**Computed surface energy, band gap and mean nearest-neighbour distance of selected films that contain antimony**

Using PBEsol in Quantum ESPRESSO 7.5, I worked out the surface energy, band gap and mean nearest-neighbour distance for 11 films that contain antimony, and these calculated values make up the table below.

```
crystal         crystal structure    film  surface energy (J/m²)  band gap (eV)  mean nearest-neighbour distance (Å)
KCdSb(100)                 P4/nmm   9.6 Å                  0.371          0.416                                 3.06
GaInSb2(100)               Pmn2_1   6.7 Å                  0.429          0.532                                 2.68
Ba2AgSb(110)              Heusler   5.8 Å                  0.486          0.000                                 3.35
AlSb(110)             zinc blende   4.4 Å                  0.540          1.360                                 2.61
Ca2SbCl(11-20)               P3m1   6.9 Å                  0.543          1.018                                 2.79
Ga3Sb2As(100)               I-4m2   6.3 Å                  0.607          0.000                                 2.55
Sr4Sb2O(100)               I4/mmm   9.9 Å                  0.761          0.423                                 2.81
Sb2O3(001)                   Pccn  10.8 Å                  0.781          1.911                                 2.01
NiSb(11-20)             NiAs type   7.8 Å                  1.132          0.000                                 2.51
CaSb2O6(11-20)              P-31m   7.9 Å                  1.368          1.730                                 1.99
TiGaSb(100)                  Fdd2   6.6 Å                  1.406          0.000                                 2.67
```

Looking at the surface energy, the two ends of the range are TiGaSb(100) at 1.406 J/m² and KCdSb(100) at 0.371 J/m². Crystals whose surface energy is higher mostly turn out to have a smaller mean nearest-neighbour distance. One exception concerns Sr4Sb2O(100) and AlSb(110). The surface energy is higher for Sr4Sb2O(100) (0.761 J/m²) than for AlSb(110) (0.540 J/m²), while the mean nearest-neighbour distance of Sr4Sb2O(100), at 2.81 Å, is larger than that of AlSb(110), at 2.61 Å.